### Crystals that contain tungsten and their elastic constant C33, mean nearest-neighbour distance and Young's modulus

Below are elastic constant C33, mean nearest-neighbour distance and Young's modulus of 7 crystals that contain tungsten, calculated with PBE using the unnamed plane-wave code.

| crystal | C33 (GPa) | mean nearest-neighbour distance (Å) | Young's modulus (GPa) |
|---|---|---|---|
| Nb2WCN2 (P3m1) | 775.21 | 2.2054 | 541.0 |
| WMoC (I-4m2) | 483.59 | 2.0827 | 446.2 |
| AlW3C2 (P6_3/mmc) | 378.09 | 2.2443 | 264.6 |
| Ti3Al2W3C4 (P-3m1) | 352.55 | 2.2315 | 349.1 |
| TiWSi2 (P-6m2) | 322.69 | 2.5937 | 210.9 |
| HfWSi2 (P-6m2) | 285.99 | 2.6184 | 195.2 |
| TaWS8 (P422) | 184.16 | 2.3053 | 103.6 |

On the whole, Young's modulus runs against mean nearest-neighbour distance: where the mean nearest-neighbour distance is larger, the Young's modulus tends to be lower. Nb2WCN2 and WMoC go against this: Nb2WCN2 has the larger mean nearest-neighbour distance of the two (2.2054 Å against 2.0827 Å), yet its Young's modulus is higher, 541.0 GPa against 446.2 GPa. Of all entries, HfWSi2 has the largest mean nearest-neighbour distance (2.6184 Å) and WMoC the smallest (2.0827 Å).